The calculations used r2SCAN+rVV10 in the unnamed plane-wave code and cover 6 crystals of space group Fm-3m that contain oxygen. For each, the table gives the minimum direct gap and lattice parameter a.

| crystal | minimum direct gap (eV) | a (Å) |
|---|---|---|
| Ba2ZrSnO6 | 4.9 | 8.31 |
| Sr2ZrHfO6 | 4.1 | 8.24 |
| Ba2NbAlO6 | 3.5 | 7.95 |
| TaAlPb2O6 | 3.2 | 7.82 |
| TiSnPb2O6 | 3.1 | 7.99 |
| Mg2TaAlO6 | 2.4 | 7.55 |

Crystals with a larger minimum direct gap tend to have a larger lattice parameter a as well. Ba2NbAlO6 and TiSnPb2O6 run against this tendency. Ba2NbAlO6 has the larger minimum direct gap of the two (3.5 eV against 3.1 eV), yet its lattice parameter a is smaller (7.95 Å against 7.99 Å). A mean lattice parameter a of 7.77 Å is found for the 3 crystals that contain aluminium, while the other crystals average 8.18 Å. The lattice parameter a is largest for Ba2ZrSnO6 and smallest for Mg2TaAlO6.